## Formation energy and band gap computed for crystals of space group Pm that contain sulfur

Calculations with PBEsol in VASP gave the formation energy and band gap of the 6 crystals of space group Pm that contain sulfur listed here. The mean atomic mass came from the formula alone and needed no calculation. The band gaps from PBEsol were likely to be smaller than measured ones, which is usual for this method.

| crystal | mean atomic mass (u) | formation energy (eV/atom) | band gap (eV) |
|---|---|---|---|
| Li2H2SO | 11 | -1.111 | 3.34 |
| Al2Cu2S3O | 37 | -0.998 | 0.70 |
| Ag6MoGeS8 | 67 | -0.240 | 0.51 |
| ScNi6TeC2S | 53 | -0.155 | 0.00 |
| Nb2VMoS8 | 49 | -0.840 | 0.00 |
| Zn2Sn2SeS3 | 68 | -0.450 | 0.00 |

Crystals with a higher mean atomic mass tended to have a higher formation energy as well. An exception was Zn2Sn2SeS3: its mean atomic mass of 68 u was higher than the 53 u of ScNi6TeC2S, yet its formation energy, -0.450 eV/atom, was lower than that of ScNi6TeC2S, -0.155 eV/atom. The formation energy ranged from -1.111 eV/atom for Li2H2SO to -0.155 eV/atom for ScNi6TeC2S.